**Results for crystals of space group P3_121, lattice parameter a, formation energy and band gap**

This log entry collects the lattice parameter a, formation energy and band gap of 7 crystals of space group P3_121, calculated at the r2SCAN level in the unnamed plane-wave code.

| crystal | a (Å) | formation energy (eV/atom) | band gap (eV) |
|---|---|---|---|
| GeSe2 | 6.187 | −0.22 | 1.510 |
| CdTe | 4.561 | −0.47 | 0.599 |
| SnO2 | 5.276 | −1.45 | 2.404 |
| GaAsO4 | 4.999 | −1.65 | 4.135 |
| GeO2 | 4.988 | −1.76 | 4.216 |
| SiO2 | 4.921 | −3.02 | 6.598 |
| TiO2 | 5.710 | −3.19 | 3.901 |

Crystals with a higher formation energy tend to have a smaller band gap, though not in every case. Not every pair follows the tendency. The formation energy of GeO2 is higher than that of TiO2 (−1.76 eV/atom versus −3.19 eV/atom), while its band gap of 4.216 eV is larger than the 3.901 eV of TiO2.